## Table of minimum direct gaps: crystals that contain chlorine

The minimum direct gaps below were calculated for 8 crystals that contain chlorine with G0W0@PBEsol, using VASP. Structures were relaxed beforehand with PBEsol. The mean atomic mass is not a calculated result. It follows from the formula.

```
crystal    structure  mean atomic mass (u)  minimum direct gap (eV)
Pb2ClF3          R3m                 84.47                    5.756
CsCl       rock salt                 84.18                    7.668
Cs2TeCl6       Fm-3m                 67.35                    4.414
NaAgCl2       P4/mmm                 50.44                    5.219
Sc2BiClO4     P4/mmm                 49.79                    3.966
YClO          P4/nmm                 46.79                    6.692
Ca3AsCl3       Pm-3m                 43.07                    3.312
Li2BrCl         P3m1                 32.31                    7.719
```

Of all entries, Li2BrCl has the largest minimum direct gap (7.719 eV) and Ca3AsCl3 the smallest (3.312 eV). The mean atomic mass does not follow the minimum direct gap in any clear way. With almost equal minimum direct gaps, 7.668 eV and 7.719 eV, CsCl and Li2BrCl still differ clearly in mean atomic mass: 84.18 u against 32.31 u.